# Table of band gaps: crystals that contain phosphorus

The table lists band gaps for 10 crystals that contain phosphorus, calculated with PBE in ABINIT. The structures used here were relaxed with PBEsol in advance. The mean atomic mass is not a calculated result. It follows from the formula.

```
crystal            band gap (eV)  mean atomic mass (u)
In6PN5 (Cm)                 0.00                    66
ZrP2 (P6/mmm)               0.00                    51
Ga3P2N (P3m1)               0.00                    48
Ga2In2SbAs2P (Pm)           0.00                    84
ScGaP2 (P-4m2)              0.86                    44
Ga2AsP (Pmn2_1)             0.92                    61
Al2AsP (R3m)                1.38                    40
Al2GaAsP2 (I-4m2)           1.53                    43
Al4GaP5 (R3m)               1.53                    33
GaAlP2 (P-4m2)              1.56                    40
```

For the 4 crystals that contain aluminium, the mean band gap comes to 1.50 eV. The remaining crystals give 0.30 eV. As band gap rises, mean atomic mass mostly falls. Compare Ga2AsP with Ga3P2N. With 0.92 eV, Ga2AsP has the larger band gap (against 0.00 eV), yet its mean atomic mass of 61 u is higher than the 48 u of Ga3P2N.